Entries: 7 crystals of space group Pnnm. Columns: shortest interatomic distance and minimum direct gap, as calculated with PBEsol in the unnamed code. Mean atomic mass comes from the formula alone, not from the calculations.

```json
[
  {"crystal": "CaCl2", "mean atomic mass (u)": 37, "shortest distance (Å)": 2.72, "minimum direct gap (eV)": 5.4},
  {"crystal": "OsSb2", "mean atomic mass (u)": 145, "shortest distance (Å)": 2.62, "minimum direct gap (eV)": 0.8},
  {"crystal": "InHO2", "mean atomic mass (u)": 37, "shortest distance (Å)": 1.22, "minimum direct gap (eV)": 2.0},
  {"crystal": "FeS2", "mean atomic mass (u)": 40, "shortest distance (Å)": 2.19, "minimum direct gap (eV)": 1.2},
  {"crystal": "InS", "mean atomic mass (u)": 73, "shortest distance (Å)": 2.52, "minimum direct gap (eV)": 1.5},
  {"crystal": "FeAs2", "mean atomic mass (u)": 69, "shortest distance (Å)": 2.33, "minimum direct gap (eV)": 0.5},
  {"crystal": "MgB2C2", "mean atomic mass (u)": 14, "shortest distance (Å)": 1.57, "minimum direct gap (eV)": 1.7}
]
```

The minimum direct gap spans 0.5 eV (FeAs2) to 5.4 eV (CaCl2). Where the minimum direct gap is larger, the mean atomic mass is lower in most cases. Not every pair follows this. For CaCl2 the minimum direct gap is 5.4 eV, for MgB2C2 it is 1.7 eV, yet the mean atomic mass of CaCl2, at 37 u, is higher than the 14 u of MgB2C2.